Computed band gap and ionisation energy for films with (001) faces

For 10 films with (001) faces, the band gap and ionisation energy come from calculations with PBE in Quantum ESPRESSO. The table collects them.

```
crystal         crystal structure                    film  band gap (eV)  ionisation energy (eV)
Li2InCuP2(001)                  –  7 Å, Li at the surface          0.649                     3.4
Sc2InN3(001)                 Immm                  14.5 Å          0.400                     3.7
SrCuO2(001)                  Cmcm                   4.0 Å          0.420                     4.2
ZnAs(001)                    Pbca                   7.6 Å          0.850                     4.7
Si(001)                   diamond        12.2 Å, H-capped          1.119                     5.0
Hg(001)                       bcc                   5.7 Å          1.586                     5.5
HfSnO4(001)                  P2/c                   5.3 Å          1.994                     5.9
ZrO2(001)                  P2_1/c                  10.6 Å          3.932                     7.1
Ga2Ge2O7(001)                C2/c                   9.3 Å          2.810                     7.4
MgF2(001)                  rutile                  10.8 Å          6.011                     7.9
```

Crystals with a higher ionisation energy mostly have a larger band gap as well. Sc2InN3(001) and Li2InCuP2(001) go against this. Sc2InN3(001) has a higher ionisation energy (3.7 eV against 3.4 eV), yet its band gap is smaller (0.400 eV against 0.649 eV).